Calculated values of maximum shift of a host atom and defect formation energy are reported here for 8 point defects in crystals that contain potassium. They were obtained with SevenNet at the SevenNet-0 level.

| crystal | crystal structure | defect | max. shift of a host atom (Å) | defect formation energy (eV) |
|---|---|---|---|---|
| KLiTa2O6 | C2 | Ta vacancy (site 2 of 2), cell of 29 atoms | 0.586 | 14.65 |
| KBa2Nb3O9 | P-3m1 | O vacancy (site 1 of 2), cell of 29 atoms | 0.117 | 5.62 |
| K3Ta2NbO9 | P4/mmm | O vacancy (site 1 of 4), cell of 29 atoms | 0.145 | 5.51 |
| KCrS2 | R-3m | Cr vacancy, cell of 27 atoms | 0.214 | 3.34 |
| KCl | rock salt | Cl vacancy, cell of 31 atoms | 0.166 | 2.65 |
| K2NbSbO6 | Pmm2 | O vacancy (site 5 of 5), cell of 29 atoms | 0.397 | 2.61 |
| K4I3Cl | Pm-3m | Cl vacancy, cell of 31 atoms | 0.450 | 2.07 |
| KPt2S3 | R-3m | K vacancy, cell of 23 atoms | 0.086 | 1.95 |

The data do not reveal any clear connection between the defect formation energy and the maximum shift of a host atom.

In all cases the defects carry no charge, and the energies assume that atoms are exchanged with the pure elements.